Computed values of band gap, effective hole mass and effective electron mass for crystals of space group Imm2

For 12 crystals of space group Imm2, the band gap, effective hole mass and effective electron mass were computed at the LDA level with CP2K. The results are collected in the table. The calculations were performed on structures previously relaxed at the r2SCAN level. The column of mean atomic masses is taken from the formulas and does not stem from the calculations.

| crystal | mean atomic mass (u) | band gap (eV) | hole mass (mₑ) | electron mass (mₑ) |
|---|---|---|---|---|
| Al2Ga2InN5 | 37.8 | 1.543 | 0.53 | 0.201 |
| Mg5SeS4 | 32.9 | 2.563 | 0.84 | 0.219 |
| Ga5As3P2 | 63.5 | 0.679 | 0.11 | 0.045 |
| Al2Ga2InAs5 | 68.3 | 0.515 | 0.11 | 0.041 |
| YScGaN3 | 40.9 | 0.800 | 0.46 | 0.346 |
| Zn5Te2Se2S | 77.2 | 0.851 | 0.19 | 0.084 |
| MgZn3CdSe5 | 72.8 | 0.961 | 0.25 | 0.087 |
| Mg4Cd3O7 | 39.0 | 1.051 | 1.33 | 0.225 |
| Cd5SeS4 | 76.9 | 0.578 | 0.21 | 0.073 |
| Zn5SeS4 | 53.4 | 1.559 | 0.33 | 0.136 |
| Al2Ga2InP5 | 46.3 | 1.332 | 0.26 | 0.290 |
| GaBiTeS2 | 94.1 | 0.796 | 1.34 | 0.787 |

When one element is replaced by its heavier group homologues, as in Al2Ga2InN5 0.53 mₑ, Al2Ga2InP5 0.26 mₑ, Al2Ga2InAs5 0.11 mₑ, the effective hole mass is found to decrease at each step. The effective hole mass is mostly larger where the effective electron mass is larger. Against this trend, the effective hole mass of Al2Ga2InP5 (0.26 mₑ) is smaller than that of Al2Ga2InN5 (0.53 mₑ), even though the effective electron mass of Al2Ga2InP5 (0.290 mₑ) is larger than that of Al2Ga2InN5 (0.201 mₑ). A mean effective hole mass of 0.81 mₑ is found for the 3 crystals that contain magnesium, compared with 0.39 mₑ for the remainder.